We calculated the transverse speed of sound, mean nearest-neighbour distance, elastic constant C13 and elastic constant C11 of 8 crystals of three elements with r2SCAN, using the unnamed plane-wave code, and collect the results in the table below.

| crystal | transverse speed of sound (km/s) | mean nearest-neighbour distance (Å) | C13 (GPa) | C11 (GPa) |
|---|---|---|---|---|
| TiTaRu2 (P4/mmm) | 2.8 | 2.6793 | 198.8 | 373 |
| SrPdGe3 (I4mm) | 2.2 | 2.6765 | 61.0 | 117 |
| TiAlCo2 (P4/mmm) | 4.1 | 2.5172 | 115.9 | 337 |
| AlInAs2 (I-42d) | 2.8 | 2.5056 | 50.5 | 99 |
| Hf3MoN4 (P-6m2) | 3.2 | 2.2251 | 168.8 | 515 |
| TaMo2N3 (R32) | 4.2 | 2.1881 | 226.0 | 628 |
| TiMoC2 (P4/mmm) | 5.7 | 2.1579 | 127.2 | 598 |
| MnNiF6 (R-3) | 3.1 | 1.8356 | 36.1 | 81 |

In general, the elastic constant C11 increases with the transverse speed of sound, so that a higher transverse speed of sound mostly goes along with a higher elastic constant C11. For MnNiF6 and SrPdGe3 the trend is reversed: MnNiF6 has the higher transverse speed of sound of the two (3.1 km/s against 2.2 km/s), while its elastic constant C11 is lower (81 GPa against 117 GPa). Of all entries, the transverse speed of sound is highest for TiMoC2, at 5.7 km/s, and lowest for SrPdGe3, at 2.2 km/s. Separating the 3 crystals that contain molybdenum from the rest gives mean values of the transverse speed of sound of 4.4 km/s and 3.0 km/s, respectively.